## Calculated distance to the site's neighbours and change in volume per atom for point defects in crystals that contain antimony

Each row is one of 20 point defects in crystals that contain antimony, with its calculated distance to the site's neighbours and change in volume per atom. The method was LDA, and the program was VASP 6.6.1.

```
crystal	crystal structure	defect	mean distance to neighbours (Å)	change in volume (%)
SrAlAg2Sb	I4mm	Ba-doped, cell of 25 atoms	3.531	1.22
La2Sb	I4/mmm	Pb-doped, cell of 30 atoms	3.337	0.50
In4Sb3N	Amm2	8.33% Si	2.562	-1.77
Ag3Sb	Pmm2	Zn-doped, cell of 32 atoms	2.938	-0.19
Ga2InSbAs2	P3m1	12.5% Te	2.787	2.97
Li3Sb	P6_3/mmc	16.7% Mg	2.966	7.69
Sb	R-3m	6.25% As	3.017	-1.85
AlGa4Sb5	R3m	Te-doped, cell of 30 atoms	2.733	1.38
PdSb	NiAs type	Sn-doped, cell of 32 atoms	2.725	-0.30
Al3Ga2Sb5	R3m	Sn-doped, cell of 30 atoms	2.603	-0.04
ScNbCo2Sb2	R3m	Ti-doped, cell of 24 atoms	2.756	-1.01
GaInSb2	R3m	Sn-doped, cell of 28 atoms	2.653	-0.42
CdCoSb2S2	Pm	Se-doped, cell of 24 atoms	2.579	1.08
AlSb	wurtzite	Sn-doped, +2.25% biaxial strain in the (0001) plane, cell of 36 atoms	2.644	0.05
Al3SbAsP	P3m1	Se-doped, cell of 24 atoms	2.578	1.03
La3Si3Sb	P-6m2	Sn-doped, cell of 28 atoms	2.612	-0.07
AlIn6Sb3As4	Imm2	25% Si	2.620	-0.59
In2SbP	P3m1	Ge-doped, +0.5% biaxial strain in the (0001) plane, cell of 36 atoms	2.578	-0.27
ZnSnSb2	I-42d	12.5% Al	2.660	-1.39
TaNb5Sb6	Cm	5.56% Si	2.631	-1.10
```

In this table the distance to the site's neighbours neither rises nor falls with the change in volume per atom in any clear way. No crystal in the table exceeds Ba-doped SrAlAg2Sb in distance to the site's neighbours, at 3.531 Å. None falls below In4Sb3N with 8.33% Si, at 2.562 Å.